Calculated quantities: volume per atom and density. Set: 12 crystals that contain zinc. Method: PET-MAD-S 1.6. Program: UPET. Mean atomic mass is listed for reference. It is determined by the formula and not by the calculations.

```
crystal,structure,mean atomic mass (u),volume per atom (Å³),density (g/cm³)
ZnPb2Te3,I-4m2,143.8,40.0,6.0
TiTaZnPt,P4mm,122.3,15.9,12.7
ZnPtTeSe,P4/mmm,116.8,20.5,9.5
ZnSe,P4_2/mnm,72.2,23.9,5.0
Zn4HgS5,R3m,62.2,20.8,5.0
ZnPbF4,Cmc2_1,58.1,14.0,6.9
Y2Mg3Zn5,Amm2,57.8,20.4,4.7
ZnI2O6,P2_1,46.1,14.6,5.3
LiZnN,P4/nmm,28.8,10.2,4.7
MgZnF4,I4_1/amd,27.6,10.2,4.5
Mg2Zn2HF7,Cm,26.1,11.0,4.0
Mg3ZnSi4N8,P1,22.7,10.5,3.6
```

- On the whole, volume per atom follows mean atomic mass. Entries with a higher mean atomic mass mostly show a larger volume per atom.
- TiTaZnPt and Zn4HgS5 deviate from this tendency. TiTaZnPt has the higher mean atomic mass of the two (122.3 u against 62.2 u), yet its volume per atom is smaller than that of Zn4HgS5 (15.9 Å³ against 20.8 Å³).
- LiZnN and Mg2Zn2HF7 also run counter to the tendency. Of the two, LiZnN has the higher mean atomic mass (28.8 u versus 26.1 u), while its volume per atom is smaller (10.2 Å³ versus 11.0 Å³).
- For the subset of 3 crystals that contain fluorine, the average volume per atom is 11.7 Å³. The complementary subset averages 19.6 Å³.